For 19 crystals that contain manganese, we calculated maximum atomic spin moments with r2SCAN as implemented in VASP, and the results are collected below. The geometries come from an earlier relaxation with PBE+U. Unlike the other columns, the mean atomic mass needs no calculation, since the formula fixes it.

| crystal | structure | mean atomic mass (u) | max. spin moment of an atom (μB) |
|---|---|---|---|
| V4Mn2Ni3O18 | P-1 | 28.80 | 2.86 |
| Sr3MnSi2O8 | C2/c | 35.85 | 4.55 |
| NaMn3Co4O12 | Im-3 | 30.78 | 3.77 |
| LiMnAgO2 | C2/c | 40.35 | 4.29 |
| K2Na4MnO5 | Cmcm | 25.42 | 2.85 |
| Rb2MnSe2O6 | R-3m | 43.62 | 4.58 |
| Li4MnCr3O8 | P-1 | 22.92 | 3.71 |
| Rb2MnHgF6 | I4/mmm | 54.05 | 4.53 |
| Hf2MnTlF11 | C2/m | 55.02 | 4.66 |
| Rb3Mn2NiF9 | P6_3/mmc | 39.73 | 4.58 |
| Ba4Mn3WO12 | Im-3m | 54.50 | 3.57 |
| KMn7O12 | Im-3 | 30.78 | 3.84 |
| ZrMnPb2O6 | P4mm | 65.66 | 2.80 |
| Na3MnPdO4 | Cmcm | 32.70 | 3.61 |
| MnCd6O8 | Fm-3m | 57.16 | 3.00 |
| Sr2Ca2Mn3F14 | P-62m | 32.68 | 4.61 |
| CaMn3O7 | R-3 | 28.81 | 2.93 |
| MnSnF4 | C2/c | 41.61 | 4.60 |
| Mn3CrCu4O8 | R-3m | 37.44 | 3.96 |

- In this table, the maximum atomic spin moment and the mean atomic mass show no clear relation to each other.
- Of all entries, Hf2MnTlF11 has the largest maximum atomic spin moment, at 4.66 μB, and ZrMnPb2O6 the smallest, at 2.80 μB.
- Although Ba4Mn3WO12 and Na3MnPdO4 share nearly the same maximum atomic spin moment, 3.57 μB and 3.61 μB, their mean atomic masses of 54.50 u and 32.70 u are clearly different.
- Taking the 5 crystals that contain fluorine on their own gives a mean maximum atomic spin moment of 4.60 μB, against 3.59 μB for the others.